For this exercise we take 17 crystals of two elements and tabulate their Drude plasma energies, values that were calculated with PBE using FLEUR. The calculations were done on structures relaxed beforehand with a separate method, PBEsol. Unlike the other columns, the mean atomic mass needs no calculation of this kind, since it follows from the formula.

```
crystal  structure  Drude plasma energy (eV)  mean atomic mass (u)
NbIr        P4/mmm                     7.939                142.56
TiRu     CsCl type                     4.998                 74.47
WMo      CsCl type                     7.597                139.90
VRu      CsCl type                     6.067                 76.01
ScAg     CsCl type                     4.992                 76.41
CaHg     CsCl type                     6.389                120.33
TaMo     CsCl type                     8.180                138.45
InPd     CsCl type                     7.836                110.62
FeRu       WC type                     7.428                 78.46
ReW      CsCl type                     8.675                185.03
LiPt       WC type                     6.880                101.01
IrRu       WC type                     8.185                146.64
GaRu     CsCl type                     7.516                 85.40
ZnAu     CsCl type                     9.494                131.18
RhIr        P4/mmm                     9.897                147.56
YCu      CsCl type                     5.227                 76.23
TiAl        P4/mmm                     4.909                 37.42
```

As a rule, though not without exceptions, a higher Drude plasma energy goes together with a higher mean atomic mass in this table. GaRu and CaHg go against this tendency. GaRu has the higher Drude plasma energy (7.516 eV against 6.389 eV), yet its mean atomic mass is lower: 85.40 u against 120.33 u. The Drude plasma energy ranges from 4.909 eV for TiAl up to 9.897 eV for RhIr.